# Table of films that contain tantalum with their work function and density of states near the Fermi level

Each row of the table belongs to one of 8 films that contain tantalum and shows its work function and density of states near the Fermi level, as GPAW calculates them with r2SCAN. Before these calculations, the crystal structures were relaxed with PBEsol.

```
crystal         crystal structure                     film  work function (eV)  DOS within 0.2 eV of the Fermi level (states/eV per atom)
TaW(100)                        –  10 Å, Ta at the surface                4.00                                                        1.1
Ta3NbW(100)                     –   7 Å, Nb at the surface                3.93                                                        0.9
Ta3W2N5(10-10)                  –    8 Å, W at the surface                4.55                                                        0.7
TaIrSi(010)                  Pnma                    5.7 Å                4.74                                                        0.6
ScTaGe4(110)                 F222                    4.4 Å                3.87                                                        0.5
TaP4(101)                  P4/mmm                   10.8 Å                4.75                                                        0.4
TaC(001)                        –  11 Å, Ta at the surface                3.53                                                        0.3
Ta2NbC3(10-10)              P-3m1                    5.4 Å                4.28                                                        0.3
```

The data give no clear link between the work function and the density of states near the Fermi level. The work function ranges from 3.53 eV for TaC(001) to 4.75 eV for TaP4(101).